Calculations with PBE in VASP 6.6.1 supplied the mean nearest-neighbour distance, work function and surface energy shown here for 18 films with (100) faces.

| crystal | crystal structure | film | mean nearest-neighbour distance (Å) | work function (eV) | surface energy (J/m²) |
|---|---|---|---|---|---|
| HfWTe8(100) | P422 | 6.6 Å | 2.85 | 4.55 | 0.130 |
| Ba2Sb(100) | I4/mmm | 7.9 Å | 3.56 | 2.59 | 0.403 |
| NiPtSiGe(100) | P2_1 | 14.6 Å | 2.41 | 4.66 | 0.601 |
| BaPd2As2(100) | I4/mmm | 9.0 Å | 2.66 | 3.73 | 0.613 |
| CuAu3Sn4(100) | C2/m | 16.5 Å | 2.72 | 4.51 | 0.772 |
| Li3Mg2(100) | C2/m | 14.4 Å | 2.92 | 3.64 | 0.781 |
| ScAuGe(100) | P4/nmm | 7.1 Å | 2.72 | 3.75 | 0.791 |
| Au3Pd(100) | C2/m | 9.4 Å | 2.86 | 5.20 | 0.913 |
| ZnAl4Pd(100) | I422 | 12.4 Å | 2.57 | 4.27 | 1.033 |
| InNi2Sb(100) | Pmn2_1 | 5.7 Å | 2.53 | 4.48 | 1.067 |
| Ni2CuSn(100) | Ama2 | 4.3 Å | 2.52 | 4.54 | 1.089 |
| Zr5HfN6(100) | C2/m | 20.7 Å | 2.26 | 2.19 | 1.422 |
| RuSb2(100) | Pnnm | 15.0 Å | 2.61 | 4.54 | 1.604 |
| CoCuSi2(100) | Pmn2_1 | 5.1 Å | 2.25 | 4.46 | 1.614 |
| Si2SnC3(100) | Imm2 | 4.9 Å | 1.87 | 4.86 | 2.360 |
| Ti2CoNiSi2(100) | Pmn2_1 | 5.5 Å | 2.38 | 4.47 | 2.483 |
| Fe4Ni(100) | C2/m | 11.6 Å | 2.42 | 4.11 | 2.649 |
| Hf5C2N3(100) | R-3m | 11.1 Å | 2.18 | 4.74 | 3.381 |

Across the table, surface energy mostly falls as mean nearest-neighbour distance increases, so a larger mean nearest-neighbour distance tends to mean a lower surface energy. Au3Pd(100) and NiPtSiGe(100) run against this tendency: Au3Pd(100) has the larger mean nearest-neighbour distance of the two (2.86 Å against 2.41 Å), yet its surface energy is higher (0.913 J/m² against 0.601 J/m²). Fe4Ni(100) is another exception: its mean nearest-neighbour distance is larger than that of Zr5HfN6(100) (2.42 Å vs. 2.26 Å), yet its surface energy is higher (2.649 J/m² vs. 1.422 J/m²). For NiPtSiGe(100) and Ti2CoNiSi2(100), the mean nearest-neighbour distance hardly differs (2.41 Å against 2.38 Å), while the surface energy does (0.601 J/m² against 2.483 J/m²). Hf5C2N3(100) has the highest surface energy in the table, at 3.381 J/m², and HfWTe8(100) the lowest, at 0.130 J/m².